# Point defects in crystals that contain nickel compared by change in volume per atom and distance to the site's neighbours

The following table brings together 12 point defects in crystals that contain nickel, with change in volume per atom and distance to the site's neighbours for each, as calculated with EAM in the program LAMMPS 22 Jul 2025.

| crystal | crystal structure | defect | change in volume (%) | mean distance to neighbours (Å) |
|---|---|---|---|---|
| Ni | fcc | Pd-doped, cell of 27 atoms | 1.53 | 2.5314 |
| Fe3Ni2 | P4/mmm | 12.5% Pt | 0.56 | 2.5534 |
| Ta2Ni | I4/mcm | 6.25% Co | 0.12 | 2.5955 |
| Fe2NiPt | P4/mmm | 12.5% Co | 0.15 | 2.5546 |
| Fe2CoNi2 | I4/mmm | Ag-doped, cell of 25 atoms | 2.92 | 2.6034 |
| ZrNi5 | F-43m | Co-doped, cell of 24 atoms | 0.09 | 2.7799 |
| FeCoNiPd | Pmmm | 25% Cu | 0.37 | 2.6079 |
| FeCoNiPt | Pmmm | 12.5% Pd | 1.46 | 2.6130 |
| Fe4Co3Ni | P4/mmm | 16.7% Cu | 0.88 | 2.4760 |
| FeNiPt2 | P4/mmm | Au-doped, cell of 32 atoms | 1.77 | 2.6895 |
| Fe3Co4Ni5 | Pm | 20% Au | 4.34 | 2.5819 |
| NiCu9Pt2 | P4/mmm | 5.56% Au | 1.94 | 2.5755 |

The largest change in volume per atom in the table belongs to Fe3Co4Ni5 with 20% Au, at 4.34 %, while Co-doped ZrNi5 sits at the other end with 0.09 %. The distance to the site's neighbours and the change in volume per atom show no clear connection in this table. Close as Fe3Co4Ni5 with 20% Au and NiCu9Pt2 with 5.56% Au are in distance to the site's neighbours (2.5819 Å and 2.5755 Å), they stand well apart in change in volume per atom: 4.34 % for Fe3Co4Ni5 with 20% Au, 1.94 % for NiCu9Pt2 with 5.56% Au.